# Films with (11-20) faces, with band gap, mean nearest-neighbour distance and surface energy

Calculated band gap, mean nearest-neighbour distance and surface energy are tabulated for 12 films with (11-20) faces. Calculations were done with PBE in Quantum ESPRESSO.

| crystal | crystal structure | film | band gap (eV) | mean nearest-neighbour distance (Å) | surface energy (J/m²) |
|---|---|---|---|---|---|
| SrCaBr4(11-20) | R-3m | 7.8 Å | 3.5 | 3.044 | 0.2 |
| LaYO3(11-20) | P3m1 | 5.7 Å | 2.4 | 2.199 | 1.1 |
| Cd5Te2Se2S(11-20) | R3m | 4.5 Å | 1.9 | 2.612 | 0.2 |
| Cd2AsCl(11-20) | P3m1 | 9.0 Å | 0.8 | 2.592 | 0.1 |
| Ca2NF(11-20) | R-3m | 3.5 Å | 0.7 | 2.206 | 0.9 |
| BePdF6(11-20) | R-3 | 4.8 Å | 0.7 | 1.701 | 0.5 |
| ZrRuN2(11-20) | R-3m | 10.0 Å | 0.0 | 2.132 | 2.7 |
| MoP(11-20) | WC type | 4.9 Å | 0.0 | 2.409 | 2.2 |
| TiNbN2(11-20) | P-6m2 | 5.9 Å | 0.0 | 2.032 | 2.5 |
| WO3(11-20) | P6/mmm | 5.0 Å | 0.0 | 1.822 | 1.8 |
| VWN2(11-20) | P-6m2 | 4.2 Å | 0.0 | 2.016 | 2.7 |
| Zr2Hf2N3(11-20) | R3m | 4.8 Å | 0.0 | 2.107 | 2.3 |

A mean surface energy of 2.2 J/m² is found for the 5 crystals that contain nitrogen, against 0.9 J/m² for the rest. A higher surface energy mostly goes with a smaller band gap here. Against this trend, the band gap of LaYO3(11-20) (2.4 eV) is larger than that of Cd2AsCl(11-20) (0.8 eV), even though the surface energy of LaYO3(11-20) (1.1 J/m²) is higher than that of Cd2AsCl(11-20) (0.1 J/m²).